Change in volume per atom, substitution energy and maximum gap near the Fermi level of point defects in crystals that contain zinc

Listed below are change in volume per atom, substitution energy and maximum gap near the Fermi level of 9 point defects in crystals that contain zinc. Every value was calculated with r2SCAN using the unnamed plane-wave code.

| crystal | crystal structure | defect | change in volume (%) | substitution energy (eV) | max. gap near the Fermi level (eV) |
|---|---|---|---|---|---|
| Cu2ZnSnS4 | I-4 | O-doped, cell of 32 atoms | −1.5 | −0.5 | 0.4 |
| Zn2CdHgS4 | P3m1 | Cu-doped, cell of 32 atoms | −0.9 | 1.9 | 1.1 |
| ZnCu2SiTe4 | I-42m | Au-doped, cell of 32 atoms | 0.2 | 1.0 | 0.4 |
| InGaZnO4 | R3m | N-doped, cell of 28 atoms | 0.6 | 5.3 | 1.4 |
| Mg3Zn2O5 | R-3m | Al-doped, cell of 40 atoms | 0.7 | −1.2 | 3.0 |
| ZnCu2SiSe4 | I-4 | Al-doped, cell of 32 atoms | 1.1 | 1.1 | 0.9 |
| Zn3Hg2Se5 | R3m | Cd-doped, cell of 30 atoms | 1.6 | 0.1 | 0.2 |
| KZnF3 | cubic perovskite | Cd-doped, cell of 40 atoms | 3.0 | 0.9 | 4.4 |
| ZnGeO3 | Pnma | S-doped, cell of 40 atoms | 3.7 | 4.0 | 2.2 |

N-doped InGaZnO4 shows the highest substitution energy here (5.3 eV), Al-doped Mg3Zn2O5 the lowest (−1.2 eV). Comparing the substitution energy with the maximum gap near the Fermi level row by row gives no clear pattern. The 3 crystals that contain oxygen have a mean substitution energy of 2.7 eV, the others one of 0.8 eV.

Here every defect is neutral, and atoms are taken from or added to the pure elements.